# Calculated maximum atomic spin moment and change in volume per atom of point defects in crystals that contain cadmium

The 12 point defects in crystals that contain cadmium in the table below are compared by their maximum atomic spin moment and change in volume per atom, which were computed with VASP at the PBEsol level.

| crystal | crystal structure | defect | max. spin moment of an atom (μB) | change in volume (%) |
|---|---|---|---|---|
| Mg2Zn3Cd3O8 | P3m1 | 16.7% Au | 0.47 | 1.18 |
| ZnCdO2 | Cm | 12.5% Cu | 0.57 | -2.27 |
| CdO | wurtzite | 5.56% Ag, −1% biaxial strain in the (0001) plane | 0.31 | -0.08 |
| Mg4CdO5 | I-4m2 | 20% N | 0.66 | 2.70 |
| TiCd2SnO6 | R3 | Ga-doped, cell of 40 atoms | 0.07 | -1.32 |
| Zn2CdO3 | R3 | P-doped, cell of 24 atoms | 0.24 | 4.64 |
| CsCdBr3 | P6_3/mmc | Au-doped, cell of 30 atoms | 0.35 | 0.16 |
| CdSnO3 | R32 | Ag-doped, cell of 30 atoms | 0.40 | -0.17 |
| MgZn4Cd3O8 | Cm | 25% Cu | 0.56 | -0.99 |
| Be3CdO4 | Pm | Ag-doped, cell of 32 atoms | 0.31 | -0.32 |
| PrCdHg2 | Heusler | 25% Al | 2.05 | -2.18 |
| ZnCdW2O8 | P2 | 12.5% F | 0.55 | 2.59 |

The maximum atomic spin moment does not follow the change in volume per atom in any obvious pattern across this set of crystals. The two ends of the range of maximum atomic spin moment are PrCdHg2 with 25% Al, with the largest maximum atomic spin moment of 2.05 μB, and Ga-doped TiCd2SnO6, with the smallest maximum atomic spin moment of 0.07 μB.